The table below lists the surface energy, mean nearest-neighbour distance and band gap of 11 films with (11-20) faces, all calculated with PBEsol in VASP.

| crystal | crystal structure | film | surface energy (J/m²) | mean nearest-neighbour distance (Å) | band gap (eV) |
|---|---|---|---|---|---|
| MnAsO3(11-20) | R3m | 10.9 Å | 0.648 | 1.85 | 0.000 |
| RuMoN2(11-20) | P6_3/mmc | 7.1 Å | 2.027 | 2.04 | 0.000 |
| InAgO2(11-20) | R-3m | 4.9 Å | 0.986 | 2.04 | 0.656 |
| Mg2ZnCdO4(11-20) | R-3m | 4.6 Å | 1.835 | 2.07 | 0.000 |
| Ga2InP3(11-20) | P3m1 | 7.9 Å | 0.727 | 2.36 | 1.200 |
| CoCu(11-20) | WC type | 8.6 Å | 2.293 | 2.37 | 0.000 |
| AlIn2Sb2P(11-20) | P3m1 | 6.5 Å | 0.429 | 2.61 | 0.381 |
| Al3GaSb4(11-20) | R3m | 4.4 Å | 0.520 | 2.62 | 1.285 |
| MnTe(11-20) | NiAs type | 4.1 Å | 0.394 | 2.71 | 0.000 |
| GaInBiSb(11-20) | R3m | 9.1 Å | 0.359 | 2.73 | 0.414 |
| Sn3Te2Se(11-20) | P-3m1 | 6.5 Å | 0.498 | 2.97 | 0.000 |

A larger mean nearest-neighbour distance usually goes with a lower surface energy in this table. The trend does not hold for CoCu(11-20) and MnAsO3(11-20). Although the mean nearest-neighbour distance of CoCu(11-20) is larger (2.37 Å compared with 1.85 Å), its surface energy of 2.293 J/m² is higher than the 0.648 J/m² of MnAsO3(11-20). The mean nearest-neighbour distance is largest for Sn3Te2Se(11-20) and smallest for MnAsO3(11-20), with values of 2.97 Å and 1.85 Å respectively. With mean nearest-neighbour distances of 2.36 Å and 2.37 Å, Ga2InP3(11-20) and CoCu(11-20) are nearly alike in this respect, but their surface energies, 0.727 J/m² and 2.293 J/m², are clearly apart.